# Table of maximum atomic spin moment and gap between filled and empty levels for point defects in crystals that contain silicon

For 18 point defects in crystals that contain silicon I calculated the maximum atomic spin moment and gap between filled and empty levels with HSE06@PBE, using GPAW 26.7.0. The results are in the table below. I used structures that had already been relaxed with r2SCAN.

<table>
<tr><th>crystal</th><th>crystal structure</th><th>defect</th><th>max. spin moment of an atom (μB)</th><th>gap between filled and empty levels (eV)</th></tr>
<tr><td>SiGe3O8</td><td>Cmmm</td><td>N-doped, cell of 24 atoms</td><td>0.30</td><td>2.927</td></tr>
<tr><td>Si2GeSnO8</td><td>Pm</td><td>6.25% N</td><td>0.29</td><td>2.752</td></tr>
<tr><td>Si3N4</td><td>I-43d</td><td>C-doped, cell of 28 atoms</td><td>0.22</td><td>2.288</td></tr>
<tr><td>Si2Ge3SnN8</td><td>Pm</td><td>C-doped, cell of 28 atoms</td><td>0.24</td><td>1.886</td></tr>
<tr><td>La2Si2O7</td><td>P2_1/m</td><td>12.5% Bi</td><td>0.18</td><td>1.867</td></tr>
<tr><td>SiGeO4</td><td>Cm</td><td>25% B</td><td>0.26</td><td>1.859</td></tr>
<tr><td>Si2GeN4</td><td>Pm</td><td>6.25% C</td><td>0.23</td><td>1.785</td></tr>
<tr><td>Si2N2O</td><td>Cmc2_1</td><td>N vacancy, cell of 29 atoms</td><td>0.18</td><td>1.709</td></tr>
<tr><td>ZnSiO3</td><td>Imm2</td><td>P-doped, cell of 50 atoms</td><td>0.25</td><td>1.636</td></tr>
<tr><td>Zn4Si3GeN8</td><td>P1</td><td>C-doped, cell of 32 atoms</td><td>0.18</td><td>1.595</td></tr>
<tr><td>BaSi6N8</td><td>Imm2</td><td>6.25% C</td><td>0.18</td><td>1.522</td></tr>
<tr><td>HfSiC2</td><td>R3m</td><td>La-doped, cell of 28 atoms</td><td>0.21</td><td>1.196</td></tr>
<tr><td>MgCdSiSnO6</td><td>R3</td><td>Cd-on-Sn antisite, cell of 70 atoms</td><td>0.16</td><td>1.101</td></tr>
<tr><td>Zr3Si3N8</td><td>R3</td><td>N vacancy (next to 1 Si), cell of 27 atoms</td><td>0.20</td><td>1.075</td></tr>
<tr><td>SiP</td><td>–</td><td>Si-on-P antisite (site 3 of 3), sheet, cell of 36 atoms</td><td>0.19</td><td>1.032</td></tr>
<tr><td>Si3Ge3N8</td><td>C2</td><td>N vacancy (site 3 of 4), cell of 27 atoms</td><td>0.19</td><td>0.997</td></tr>
<tr><td>SiO2</td><td>I-42d</td><td>F-doped, cell of 24 atoms</td><td>0.16</td><td>0.895</td></tr>
<tr><td>MgSiAs2</td><td>I-42d</td><td>Ge-doped, cell of 32 atoms</td><td>0.13</td><td>0.675</td></tr>
</table>

The largest maximum atomic spin moment in the table belongs to N-doped SiGe3O8 (0.30 μB), the smallest to Ge-doped MgSiAs2 (0.13 μB). Sorting by gap between filled and empty levels puts the crystals roughly, but not exactly, in order of rising maximum atomic spin moment. One case against the trend: for La2Si2O7 with 12.5% Bi the gap between filled and empty levels is 1.867 eV and the maximum atomic spin moment is 0.18 μB, for La-doped HfSiC2 the gap between filled and empty levels is 1.196 eV and the maximum atomic spin moment is 0.21 μB. The larger gap between filled and empty levels here comes with the smaller maximum atomic spin moment. I also found the N vacancy in Si2N2O and the N vacancy in Zr3Si3N8 going against it. With 1.709 eV against 1.075 eV, the N vacancy in Si2N2O has a larger gap between filled and empty levels than the N vacancy in Zr3Si3N8, while its maximum atomic spin moment of 0.18 μB is smaller than that of the N vacancy in Zr3Si3N8, which is 0.20 μB.